### Sheets that contain tellurium compared by interlayer binding energy, mean nearest-neighbour distance and layer spacing

We ran MACE-MPA-0+D3(BJ) calculations in MACE for 11 sheets that contain tellurium, and the table gives their interlayer binding energy, mean nearest-neighbour distance and layer spacing.

| crystal | form | binding energy of the two layers (J/m²) | mean nearest-neighbour distance (Å) | layer spacing (Å) |
|---|---|---|---|---|
| Bi2Te3 | turned 180°, Te over Te | 0.26 | 3.09 | 11.3365 |
| Sb2Te3 | parallel, Te over Te | 0.28 | 3.02 | 11.1473 |
| BiSbTe3 | turned 180°, Te over Bi | 0.48 | 3.06 | 10.2650 |
| Bi2Te2Se | turned 180°, Te over Bi | 0.43 | 3.05 | 10.1838 |
| BiSbTe2Se | parallel, Te over Se | 0.45 | 3.01 | 9.9661 |
| InSbTe2Se | parallel, Te over In | 0.41 | 2.92 | 9.8266 |
| GaTe | parallel, Te over Te | 0.17 | 2.56 | 9.0990 |
| GaInTeSe | turned 180°, Se over In | 0.36 | 2.64 | 8.5256 |
| Ga2TeSe | turned 180°, Te over Ga | 0.34 | 2.51 | 8.1397 |
| HgPbTe2 | parallel, Te over Hg | 0.34 | 2.90 | 8.0565 |
| MoTeS | turned 180°, S over a hollow | 0.47 | 2.52 | 6.4912 |

The interlayer binding energy ranges from 0.17 J/m² for GaTe up to 0.48 J/m² for BiSbTe3. Knowing the interlayer binding energy of a crystal in this table tells little about its layer spacing. For the 3 crystals that contain gallium, the mean interlayer binding energy is 0.29 J/m². For all other crystals it is 0.39 J/m².